Point defects in crystals that contain tantalum compared by maximum shift of a host atom and defect formation energy

The table below lists the maximum shift of a host atom and defect formation energy of 10 point defects in crystals that contain tantalum, calculated with PBE in VASP 6.6.1.

<table>
<tr><th>crystal</th><th>crystal structure</th><th>defect</th><th>max. shift of a host atom (Å)</th><th>defect formation energy (eV)</th></tr>
<tr><td>TaC</td><td>P3m1</td><td>Ta vacancy (site 1 of 5), cell of 29 atoms</td><td>0.328</td><td>3.77</td></tr>
<tr><td>TaInO4</td><td>P2/c</td><td>Ta interstitial, cell of 25 atoms</td><td>0.396</td><td>3.86</td></tr>
<tr><td>Ti2Ta3NbC6</td><td>Pm</td><td>N interstitial, cell of 25 atoms</td><td>0.176</td><td>3.90</td></tr>
<tr><td>Ta2W</td><td>P4/mmm</td><td>Ta vacancy (next to 8 W), cell of 23 atoms</td><td>0.037</td><td>4.82</td></tr>
<tr><td>TaCu3Se4</td><td>P-43m</td><td>Ta vacancy, cell of 31 atoms</td><td>0.149</td><td>5.03</td></tr>
<tr><td>Hf6Ta2TeSe14S</td><td>–</td><td>Hf vacancy (site 4 of 4), sheet, cell of 23 atoms</td><td>0.188</td><td>5.04</td></tr>
<tr><td>ZrTaB2</td><td>R-3m</td><td>Ta vacancy, cell of 27 atoms</td><td>0.116</td><td>7.26</td></tr>
<tr><td>TaNbN</td><td>Cm</td><td>Ta interstitial, cell of 28 atoms</td><td>0.622</td><td>9.01</td></tr>
<tr><td>TaInSi2O8</td><td>I-4m2</td><td>Si vacancy (site 2 of 2), cell of 35 atoms</td><td>0.189</td><td>13.93</td></tr>
<tr><td>YTaO4</td><td>P2/c</td><td>Ta vacancy, cell of 23 atoms</td><td>0.336</td><td>17.03</td></tr>
</table>

The maximum shift of a host atom ranges from 0.037 Å for the Ta vacancy in Ta2W up to 0.622 Å for the Ta interstitial in TaNbN. Knowing the maximum shift of a host atom of a crystal in this table tells you little about its defect formation energy. Although the maximum shift of a host atom is almost the same for the Hf vacancy in Hf6Ta2TeSe14S and the Si vacancy in TaInSi2O8, at 0.188 Å and 0.189 Å, the defect formation energy differs clearly: 5.04 eV against 13.93 eV.

The defects carry no charge, and the energies assume atoms are exchanged with the pure elements.